We calculated the mean nearest-neighbour distance and band gap of 8 sheets that contain magnesium with PBEsol, using VASP. The results are shown in the table below.

| crystal | mean nearest-neighbour distance (Å) | band gap (eV) |
|---|---|---|
| Mg4I5Br3 | 2.773 | 3.69 |
| MgGeSe2 | 2.526 | 1.01 |
| MgCuCl4 | 2.356 | 0.00 |
| MgAl2S4 | 2.263 | 2.01 |
| MgGeSn4O6 | 2.078 | 2.43 |
| MgGe3Sn2O6 | 2.053 | 2.56 |
| MgGe5O6 | 2.012 | 2.07 |
| MgTi2GeO6 | 1.927 | 2.49 |

In this table, the band gap and the mean nearest-neighbour distance do not seem to be related in any clear way. The band gap spans a range from 0.00 eV for MgCuCl4 up to 3.69 eV for Mg4I5Br3. These are the smallest and largest values in the table.